We calculated band gaps for 9 crystals of space group F-43m that contain silicon with LDA in GPAW 26.7.0, and the results are collected in the table below. The mean atomic mass in the table is not a calculated result. It follows directly from the formula.

| crystal | band gap (eV) | mean atomic mass (u) |
|---|---|---|
| FeCoIrSi | 0.000 | 83.8 |
| Si7GeC8 | 1.393 | 22.8 |
| Si7PbC8 | 1.518 | 31.2 |
| FeCoRuSi | 0.000 | 61.0 |
| SiGeO4 | 4.143 | 27.5 |
| FeCoRhSi | 0.000 | 61.4 |
| ZrSiO4 | 4.844 | 30.6 |
| Si7SnC8 | 1.396 | 25.7 |
| MnFeCoSi | 0.000 | 49.5 |

In most cases a larger band gap goes along with a lower mean atomic mass. The trend breaks for ZrSiO4 and Si7GeC8. With 4.844 eV against 1.393 eV, the band gap of ZrSiO4 is larger, while its mean atomic mass of 30.6 u is higher than the 22.8 u of Si7GeC8. For Si7GeC8 1.393 eV, Si7SnC8 1.396 eV, Si7PbC8 1.518 eV, with one element stepping down the periodic table, the band gap goes up at every step. The 4 crystals that contain iron have a mean band gap of 0.000 eV, against 2.659 eV for the rest.